Films that contain molybdenum: calculated mean nearest-neighbour distance, work function and density of states at the Fermi level

The table that follows reports the mean nearest-neighbour distance, work function and density of states at the Fermi level of 7 films that contain molybdenum, each calculated with PBE in VASP.

\begin{tabular}{lrrrrr}
\hline
crystal & crystal structure & film & mean nearest-neighbour distance (Å) & work function (eV) & DOS at the Fermi level (states/eV per atom) \\
\hline
TiMo(010) & Cmmm & 11.7 Å & 2.678 & 4.566 & 1.2 \\
Nb2Mo3N5(11-20) & – & 7 Å, Nb at the surface & 2.127 & 4.034 & 0.6 \\
TaMo(100) & Cmmm & 9.7 Å & 2.698 & 3.869 & 1.3 \\
V2Mo3N5(11-20) & – & 7 Å, V at the surface & 2.080 & 3.924 & 0.6 \\
MoN(11-20) & – & 7 Å, Mo at the surface & 2.122 & 4.313 & 0.8 \\
HfMoP2(010) & Imm2 & 5.1 Å & 2.446 & 4.330 & 0.8 \\
Ti2Mo3N5(11-20) & – & 7 Å, Ti at the surface & 2.095 & 3.699 & 0.4 \\
\hline
\end{tabular}

There is a broad tendency for the mean nearest-neighbour distance to be larger in crystals whose density of states at the Fermi level is higher. Compare V2Mo3N5(11-20) with Ti2Mo3N5(11-20). The density of states at the Fermi level is higher for V2Mo3N5(11-20) (0.6 states/eV per atom against 0.4 states/eV per atom), but the mean nearest-neighbour distance of V2Mo3N5(11-20) is smaller (2.080 Å against 2.095 Å).